## Results for indium-doped crystals, distance to the site's neighbours, substitution energy and change in volume per atom

For 13 indium-doped crystals I computed the distance to the site's neighbours, substitution energy and change in volume per atom with PBEsol in VASP 6.6.1, and the results are collected in the table below.

| crystal | crystal structure | defect | mean distance to neighbours (Å) | substitution energy (eV) | change in volume (%) |
|---|---|---|---|---|---|
| Tl | hcp | In-doped, cell of 36 atoms | 3.42 | 0.06 | −0.219 |
| Mg3Sb2 | P-3m1 | In-doped, cell of 30 atoms | 3.03 | 0.92 | 0.779 |
| Nb6BiSb | Pm-3 | In-doped, cell of 32 atoms | 2.95 | 1.37 | 0.289 |
| Nb3Ge | Pm-3n | In-doped, cell of 32 atoms | 2.94 | 1.32 | 1.229 |
| Ta6SnPb | Pm-3 | In-doped, cell of 32 atoms | 2.93 | −0.50 | −0.290 |
| Ti2AlN | P6_3/mmc | In-doped, cell of 32 atoms | 2.92 | 0.38 | 1.091 |
| Cs2PdCl4 | P4/mmm | In-doped, cell of 28 atoms | 2.63 | −0.21 | 2.080 |
| Si2Ge3Sn | Cm | In-doped, cell of 24 atoms | 2.56 | 0.34 | −0.421 |
| YSc5N6 | P2/m | In-doped, cell of 24 atoms | 2.31 | 4.76 | 1.146 |
| AlN | P6_3/mmc | In-doped, cell of 32 atoms | 2.13 | 4.27 | 3.420 |
| MgZnO2 | Cm | In-doped, cell of 24 atoms | 2.11 | 3.54 | 3.669 |
| BeTeO4 | I-4 | In-doped, cell of 30 atoms | 2.05 | 3.24 | 7.739 |
| HgSiN2 | R3m | In-doped, cell of 28 atoms | 2.04 | 1.21 | 3.061 |

Of all the entries, In-doped BeTeO4 shows the largest change in volume per atom (7.739 %) and In-doped Si2Ge3Sn the smallest (−0.421 %). The distance to the site's neighbours and the change in volume per atom broadly run against each other here: where the first is larger, the second is usually smaller. This does not hold for In-doped Mg3Sb2 and In-doped Si2Ge3Sn: the distance to the site's neighbours of In-doped Mg3Sb2 is larger (3.03 Å compared with 2.56 Å), but its change in volume per atom is larger, 0.779 % against −0.421 %. For In-doped BeTeO4 and In-doped HgSiN2 the distance to the site's neighbours is practically the same (2.05 Å and 2.04 Å), whereas the change in volume per atom comes out at 7.739 % and 3.061 % respectively. The defect energies are for neutral defects, with atoms exchanged with the pure elements.